**Elastic constant C12 and shear modulus of crystals that contain strontium: calculated values**

The table lists the elastic constant C12 and shear modulus of 11 crystals that contain strontium, as calculated at the AM05 level with SIESTA.

```
crystal                    C12 (GPa)  shear modulus (GPa)
BaSr2Nb3O9 (P-3m1)            116.12                 95.8
SrTiO3 (cubic perovskite)     102.62                120.7
SrPd2 (cubic Laves)            78.09                 38.7
SrSnO3 (cubic perovskite)      69.82                 99.5
SrO (rock salt)                47.37                 62.2
SrHg (CsCl type)               37.04                 21.2
SrCu2S2 (I4/mmm)               30.53                 32.5
SrCd (CsCl type)               23.00                 18.0
SrTl (CsCl type)               20.96                 18.4
SrMg (CsCl type)               16.83                 13.2
SrMg2N2 (P4mm)                 14.81                 31.9
```

The shear modulus and the elastic constant C12 are found to rise together in most cases. Not every pair fits. For SrMg2N2 the shear modulus is 31.9 GPa and the elastic constant C12 is 14.81 GPa. For SrCd they are 18.0 GPa and 23.00 GPa. The elastic constant C12 of SrMg2N2 is lower, although its shear modulus is higher.

Among the crystals listed, the elastic constant C12 is highest for BaSr2Nb3O9, at 116.12 GPa, and lowest for SrMg2N2, at 14.81 GPa. For the 4 entries that contain oxygen, the elastic constant C12 averages 83.98 GPa. The remaining entries average 31.61 GPa.